Each row of the table below is one of 8 films with (10-10) faces. The columns give the minimum direct gap and electron affinity, which we calculated with PBE in GPAW.

| crystal | crystal structure | film | minimum direct gap (eV) | electron affinity (eV) |
|---|---|---|---|---|
| Ca2PbF6(10-10) | P-3m1 | 13.9 Å | 4.86 | 2.0 |
| BN(10-10) | wurtzite | 19.9 Å | 4.65 | 2.6 |
| SiGe(10-10) | R-3m | 4.6 Å, H-capped | 1.99 | 3.1 |
| MgTe(10-10) | P6_3mc | 8.0 Å | 2.08 | 3.6 |
| AlP(10-10) | wurtzite | 10.1 Å | 1.95 | 3.9 |
| AlGa5N6(10-10) | P31m | 14.4 Å | 1.96 | 4.0 |
| ZnSe(10-10) | wurtzite | 14.0 Å | 1.55 | 4.1 |
| GaInBiI(10-10) | P6_3mc | 13.2 Å | 0.36 | 4.5 |

When we sorted the crystals by electron affinity, the minimum direct gap mostly went the other way: where the electron affinity was larger, the minimum direct gap was usually smaller. The trend did not hold for every pair. MgTe(10-10) had the larger electron affinity (3.6 eV against 3.1 eV), yet its minimum direct gap (2.08 eV) was larger than that of SiGe(10-10) (1.99 eV). Of all the crystals, Ca2PbF6(10-10) had the largest minimum direct gap (4.86 eV), while GaInBiI(10-10) had the smallest (0.36 eV).